**Table of defect formation energy, density of states near the Fermi level, maximum shift of a host atom and outward shift of the neighbours for point defects in crystals that contain silicon**

The table below lists the defect formation energy, density of states near the Fermi level, maximum shift of a host atom and outward shift of the neighbours of 11 point defects in crystals that contain silicon, all calculated with PBEsol in the unnamed plane-wave code.

```
crystal      crystal structure                                                                                    defect  defect formation energy (eV)  DOS within 0.4 eV of the Fermi level (states/eV per atom)  max. shift of a host atom (Å)  mean outward shift of neighbours (Å)
ZrTiCoSi2                I-4m2                                                       Si-on-Ti antisite, cell of 25 atoms                           0.8                                                        0.8                          0.088                                -0.057
LaCoSi                  P4/nmm                                                       Si-on-Co antisite, cell of 24 atoms                           0.9                                                        0.7                          0.112                                 0.106
La2CuIr4Si3              P-4m2                                                Ir vacancy (site 2 of 3), cell of 29 atoms                           2.6                                                        0.5                          0.135                                -0.087
Hf4Ti3IrSi8                 Pm                                         Hf-on-Ti antisite (site 1 of 3), cell of 32 atoms                           0.0                                                        0.4                          0.064                                 0.048
WSiC2                      R3m                                                         C-on-W antisite, cell of 28 atoms                           2.2                                                        0.4                          0.343                                -0.236
NiPd2PtSi4                  Pm                                                Pt vacancy (site 1 of 2), cell of 31 atoms                           2.5                                                        0.3                          0.277                                -0.111
PdPtSi2                 P2_1/m  Pd-on-Si antisite (site 2 of 2), −3% biaxial strain in the (010) plane, cell of 32 atoms                           1.1                                                        0.3                          0.280                                 0.059
Si4Sn3C3                   R3m                                         C-on-Si antisite (next to 4 Si), cell of 30 atoms                           0.1                                                        0.3                          0.363                                -0.335
Si5Ge5Pb2                 P3m1                                                Si vacancy (site 3 of 5), cell of 35 atoms                           2.8                                                        0.2                          1.421                                -0.436
Ni2RuSi6                  Immm                                                       Si-on-Ni antisite, cell of 36 atoms                           2.4                                                        0.2                          0.175                                 0.128
Si5Sn3                      P1                               Si-on-Sn antisite (next to 1 Si and 3 Sn), cell of 32 atoms                           0.2                                                        0.1                          0.187                                -0.177
```

Outward shift of the neighbours and maximum shift of a host atom tend to move in opposite directions here. The crystals with a larger outward shift of the neighbours mostly show a smaller maximum shift of a host atom. This does not hold for the Pd-on-Si antisite in PdPtSi2 and the Ir vacancy in La2CuIr4Si3, though: the outward shift of the neighbours of the Pd-on-Si antisite in PdPtSi2 is larger (0.059 Å compared with -0.087 Å), yet its maximum shift of a host atom is larger than that of the Ir vacancy in La2CuIr4Si3 (0.280 Å compared with 0.135 Å). The Si-on-Ni antisite in Ni2RuSi6 has the largest outward shift of the neighbours in the table at 0.128 Å, and the Si vacancy in Si5Ge5Pb2 the smallest at -0.436 Å. All defects here are neutral. Their energies are for atoms exchanged with the pure elements.